### Table of computed volume per atom and density for crystals of space group P-4m2 that contain oxygen

We compute the volume per atom and density of 18 crystals of space group P-4m2 that contain oxygen with rigid-ion Morse, using LAMMPS, and collect the results in the table below. The mean atomic mass does not come from the calculations but follows directly from the formula.

```
crystal    volume per atom (Å³)  density (g/cm³)  mean atomic mass (u)
GeSn3O8                   12.49              6.2                  46.4
GeSnO4                    11.32              6.2                  42.6
ZnCoO2                    11.83              5.5                  39.1
SiGeSn2O8                 23.59              2.7                  38.8
CaZn5O6                   12.58              5.1                  38.6
MgZn3O4                   11.77              5.0                  35.6
ZrTiO4                    11.28              5.0                  33.8
Si2GeSnO8                 20.61              2.5                  31.3
SiGe3O8                   19.82              2.6                  31.2
MgZnO2                    11.88              4.3                  30.4
ZrTi3O8                   12.22              4.1                  30.2
Si3SnO8                   19.60              2.3                  27.6
ZrTiSi2O8                 22.11              2.0                  26.9
ZrSi3O8                   20.40              2.1                  25.3
Si3GeO8                   17.93              2.2                  23.7
Mg5ZnO6                   14.89              2.6                  23.6
TiSi3O8                   18.47              1.9                  21.7
Al2O3                     10.27              3.3                  20.4
```

- With 23.59 Å³, SiGeSn2O8 reaches the largest volume per atom of the set. Al2O3 marks the other end with 10.27 Å³.
- The volume per atom and the density run in opposite directions: where the volume per atom is larger, the density is usually lower.
- The trend does not hold for GeSn3O8 and Al2O3. Although the volume per atom of GeSn3O8 is larger (12.49 Å³ against 10.27 Å³), its density is higher (6.2 g/cm³ against 3.3 g/cm³).
- The higher density of GeSn3O8 compared with Al2O3, despite its larger volume per atom, follows from its heavier atoms: the mean atomic mass is 46.4 u for GeSn3O8 and 20.4 u for Al2O3. Density is mean atomic mass over volume per atom.
- We split the table into the 8 crystals that contain silicon and the others. Their mean volume per atom is 20.32 Å³ and 12.05 Å³, respectively.